## Sheets that contain iodine: band gap, ionisation energy and layer spacing

In this exercise we work with 11 sheets that contain iodine, whose band gap, ionisation energy and layer spacing were computed at the PBE+D3(BJ) level in VASP 6.6.1.

| crystal | form | band gap (eV) | ionisation energy (eV) | layer spacing (Å) |
|---|---|---|---|---|
| Li4I2O | 2 layers | 4.5 | 6.0 | 7.575 |
| MgI2 | 2 layers | 3.6 | 6.3 | 6.850 |
| YIO | 3 layers | 3.5 | 6.2 | 9.131 |
| LaIO | 2 layers | 3.3 | 6.5 | 9.084 |
| PbI2 | parallel, I over a deeper I | 2.4 | 6.3 | 7.007 |
| CdI2 | turned 180°, I over a deeper I | 2.3 | 6.2 | 6.865 |
| MgZnI4 | 2 layers | 2.0 | 6.2 | 6.801 |
| CdGeI4 | 3 layers | 1.9 | 5.8 | 6.886 |
| IO3 | 2 layers | 1.8 | 8.0 | 4.910 |
| LiIO4 | 5 layers | 1.7 | 8.6 | 3.050 |
| LiAuI4 | 2 layers | 0.7 | 6.0 | 6.383 |

Reading down the column, YIO has the largest layer spacing, 9.131 Å, and LiIO4 the smallest, 3.050 Å. As a rule, though not without exceptions, a larger layer spacing goes together with a larger band gap in this table. Compare PbI2 with MgI2. With 7.007 Å against 6.850 Å, PbI2 has the larger layer spacing, and still its band gap is smaller: 2.4 eV against 3.6 eV. For MgI2 the layer spacing is 6.850 Å, for MgZnI4 it is 6.801 Å, nearly equal. Their band gap, however, is 3.6 eV and 2.0 eV respectively.